## Numerical results for crystals that contain tellurium: mean nearest-neighbour distance and density

For 11 crystals that contain tellurium, the mean nearest-neighbour distance and density were calculated with PBE, using VASP, and are listed below. The mean atomic mass requires no calculation. It is fixed by the formula.

```
crystal,structure,mean atomic mass (u),mean nearest-neighbour distance (Å),density (g/cm³)
Mg2Zn2TeSeS2,Pm,56.26,2.469,3.761
Pd2TeS3,P2_1,72.77,2.447,6.351
ZnSnTeC,I2_12_12_1,80.93,2.303,6.000
NaLaTeSe,R3m,92.12,3.122,4.791
Mn3ZnTe4,P-3m1,92.57,2.856,6.584
In2TeS,Ima2,97.32,2.835,5.296
Cs2TeSe2,Cmc2_1,110.27,3.037,4.420
GeSb2Te4,C2/m,118.08,2.988,6.454
MgCdHg2Te3S,Pmm2,119.09,2.717,5.996
ZnSnPb4Te6,P-3m1,148.21,3.176,7.466
Pb4Te2SeS,P4/mmm,149.38,3.179,7.721
```

The mean atomic mass and the mean nearest-neighbour distance tend to rise together: where the mean atomic mass is higher, the mean nearest-neighbour distance is mostly larger as well. The tendency does not hold for MgCdHg2Te3S compared with NaLaTeSe. Although the mean atomic mass of MgCdHg2Te3S is higher, at 119.09 u against 92.12 u, its mean nearest-neighbour distance of 2.717 Å is smaller than the 3.122 Å of NaLaTeSe. The mean nearest-neighbour distance ranges from 2.303 Å for ZnSnTeC to 3.179 Å for Pb4Te2SeS.